# Table of band gap, lattice parameter c and formation energy for crystals of space group R3 that contain selenium

For 9 crystals of space group R3 that contain selenium we calculated the band gap, lattice parameter c and formation energy with LDA in VASP, and the results are gathered in the table below.

```
crystal	band gap (eV)	c (Å)	formation energy (eV/atom)
Hg6TeSe5	0.000	21.33	-0.171
AlGa2InSe6	0.000	17.55	-0.523
Li2NbOsSe6	0.000	16.23	-0.523
Al2GaInSe6	0.233	17.49	-0.626
Cd6TeSe5	0.431	21.12	-0.499
ScAlGa2Se6	0.616	17.53	-0.812
Al3GaSe6	0.684	17.22	-0.727
Li7TaSe6	0.698	18.23	-1.089
Mg6TeSe5	2.308	20.47	-1.170
```

Looking at the lattice parameter c, the values span from 16.23 Å for Li2NbOsSe6 to 21.33 Å for Hg6TeSe5. We could not find any clear connection between the lattice parameter c and the formation energy in these crystals. Taken as a group, the 3 crystals that contain tellurium have a mean lattice parameter c of 20.97 Å, the others one of 17.38 Å.